For 12 crystals of two elements, the band gaps were calculated with RPBE using GPAW 26.7.0, and the results are collected below. Lattice parameters and atomic positions were fixed at the values from a rev-vdW-DF2 relaxation. The mean atomic mass is not a calculated result but follows from the chemical formula.

```json
[
  {"crystal": "PbCl2 (P6_3mc)", "band gap (eV)": 3.125, "mean atomic mass (u)": 92.70},
  {"crystal": "SnSe (rock salt)", "band gap (eV)": 0.000, "mean atomic mass (u)": 98.84},
  {"crystal": "MoTe2 (P6_3/mmc)", "band gap (eV)": 0.742, "mean atomic mass (u)": 117.05},
  {"crystal": "TiTe2 (R3m)", "band gap (eV)": 0.000, "mean atomic mass (u)": 101.02},
  {"crystal": "SnSe (NiAs type)", "band gap (eV)": 0.000, "mean atomic mass (u)": 98.84},
  {"crystal": "SnO (Pmn2_1)", "band gap (eV)": 1.435, "mean atomic mass (u)": 67.35},
  {"crystal": "SnSe (Pnma)", "band gap (eV)": 0.586, "mean atomic mass (u)": 98.84},
  {"crystal": "CrTe2 (P-3m1)", "band gap (eV)": 0.000, "mean atomic mass (u)": 102.40},
  {"crystal": "FeBr2 (CdI2 type)", "band gap (eV)": 0.000, "mean atomic mass (u)": 71.88},
  {"crystal": "MoTe2 (R3m)", "band gap (eV)": 0.778, "mean atomic mass (u)": 117.05},
  {"crystal": "WSe2 (R3m)", "band gap (eV)": 1.048, "mean atomic mass (u)": 113.93},
  {"crystal": "MoO3 (Pnma)", "band gap (eV)": 1.586, "mean atomic mass (u)": 35.99}
]
```

No clear trend connects band gap with mean atomic mass in this set.